Below you'll find longitudinal speed of sound and Debye temperature for 12 crystals that contain nickel. These are calculated values (PET-MAD-S 1.6, run in UPET 0.3.1).

```json
[
  {"crystal": "NiSi2 (fluorite)", "longitudinal speed of sound (km/s)": 7.55, "elastic Debye temperature (K)": 589.79},
  {"crystal": "NiP2 (Pa-3)", "longitudinal speed of sound (km/s)": 7.34, "elastic Debye temperature (K)": 578.25},
  {"crystal": "Al2NiRu (Heusler)", "longitudinal speed of sound (km/s)": 6.84, "elastic Debye temperature (K)": 561.86},
  {"crystal": "NiO (rock salt)", "longitudinal speed of sound (km/s)": 6.38, "elastic Debye temperature (K)": 429.25},
  {"crystal": "YNi2Si2 (I4/mmm)", "longitudinal speed of sound (km/s)": 6.25, "elastic Debye temperature (K)": 474.56},
  {"crystal": "Ni2SO (P4/mmm)", "longitudinal speed of sound (km/s)": 6.12, "elastic Debye temperature (K)": 439.00},
  {"crystal": "NiSi (P2_13)", "longitudinal speed of sound (km/s)": 5.39, "elastic Debye temperature (K)": 250.02},
  {"crystal": "Ni3Sn2P2 (R-3m)", "longitudinal speed of sound (km/s)": 4.51, "elastic Debye temperature (K)": 296.50},
  {"crystal": "ZrNi (CsCl type)", "longitudinal speed of sound (km/s)": 4.36, "elastic Debye temperature (K)": 204.73},
  {"crystal": "NiTe2 (Pa-3)", "longitudinal speed of sound (km/s)": 3.92, "elastic Debye temperature (K)": 245.86},
  {"crystal": "KNaNiF6 (F-43m)", "longitudinal speed of sound (km/s)": 3.72, "elastic Debye temperature (K)": 273.40},
  {"crystal": "Ni3Sn2Te2 (R-3m)", "longitudinal speed of sound (km/s)": 3.54, "elastic Debye temperature (K)": 220.01}
]
```

Crystals with a higher Debye temperature mostly have a higher longitudinal speed of sound as well, though not in every case. It doesn't hold for KNaNiF6 and ZrNi. With 273.40 K against 204.73 K, KNaNiF6 has the higher Debye temperature of the two, yet its longitudinal speed of sound (3.72 km/s) is lower than that of ZrNi (4.36 km/s). Of all the crystals listed, NiSi2 has the highest longitudinal speed of sound and Ni3Sn2Te2 the lowest longitudinal speed of sound: 7.55 km/s and 3.54 km/s, respectively.